### Calculation of band gap and reflectance at 589 nm for crystals that contain selenium

The table lists the band gap and reflectance at 589 nm of 7 crystals that contain selenium, as calculated at the MS-PBEl level with VASP 6.6.1. The crystal structures had been relaxed beforehand with r2SCAN. The possibility of making all of these crystals is not shown by these calculations, and some of the crystals exist only on paper.

| crystal | band gap (eV) | reflectance at 589 nm (%) |
|---|---|---|
| ZnWSe4 (Pnc2) | 0.000 | 53 |
| ZnCdW2Se8 (P2) | 0.000 | 53 |
| Ga2TeSeS (Cc) | 2.183 | 24 |
| AlGa3Te2Se2S2 (P1) | 2.163 | 24 |
| AlGaTeSeS (Cc) | 2.257 | 22 |
| Al3GaTe2Se2S2 (P1) | 2.190 | 21 |
| Al2TeSeS (Cc) | 2.985 | 19 |

The mean band gap is 2.399 eV for the 4 crystals that contain aluminium and 0.728 eV for those that do not. A tendency is observed for the band gap to be smaller where the reflectance at 589 nm is higher. Not every pair fits. For AlGaTeSeS the reflectance at 589 nm is 22 % and the band gap is 2.257 eV. For Al3GaTe2Se2S2 they are 21 % and 2.190 eV. The band gap of AlGaTeSeS is larger, although its reflectance at 589 nm is higher.